### Crystals that contain tantalum, with calculated minimum direct gap, formation energy and volume per atom

Calculations with rSCAN in VASP gave the minimum direct gap, formation energy and volume per atom of 17 crystals that contain tantalum, which are collected in the table.

| crystal | minimum direct gap (eV) | formation energy (eV/atom) | volume per atom (Å³) |
|---|---|---|---|
| YScTa2O8 (P2) | 4.704 | -3.55 | 12.18 |
| Ta3NbN4O4 (Cm) | 2.525 | -2.08 | 13.56 |
| TaAlGe2O6 (P4/mmm) | 1.564 | -2.14 | 11.43 |
| Ta3SbN4O4 (Cm) | 2.849 | -1.74 | 13.53 |
| TaPbNO2 (P4/mmm) | 0.868 | -1.77 | 13.33 |
| Ta3BiN4O4 (Cm) | 1.635 | -1.53 | 14.19 |
| Ta3VN4O4 (Cm) | 1.557 | -1.98 | 12.97 |
| LuScTa2O8 (P2) | 4.602 | -3.54 | 12.08 |
| LaScTa2O8 (P2) | 4.566 | -3.50 | 12.80 |
| Ca2TaAlO6 (P4/mmm) | 2.662 | -3.33 | 11.53 |
| KTaO3 (cubic perovskite) | 3.246 | -2.96 | 12.72 |
| TaAlSn2O6 (P4/mmm) | 1.489 | -2.35 | 11.95 |
| Rb2TaNbO6 (Fm-3m) | 2.048 | -2.74 | 13.29 |
| Ba2TaAlO6 (P4/mmm) | 1.677 | -3.25 | 12.94 |
| ScTa2AlO8 (P2) | 4.299 | -3.37 | 10.84 |
| ScTaO4 (Cmmm) | 3.064 | -3.48 | 11.89 |
| NaTaN2 (R-3m) | 2.197 | -1.15 | 11.85 |

As a tendency, the crystals whose minimum direct gap is larger show a lower formation energy. Compared with TaAlSn2O6, NaTaN2 has a larger minimum direct gap, 2.197 eV against 1.489 eV. Its formation energy, however, is higher: -1.15 eV/atom against -2.35 eV/atom. A mean formation energy of -1.71 eV/atom is found for the 6 crystals that contain nitrogen, and one of -3.11 eV/atom for the others.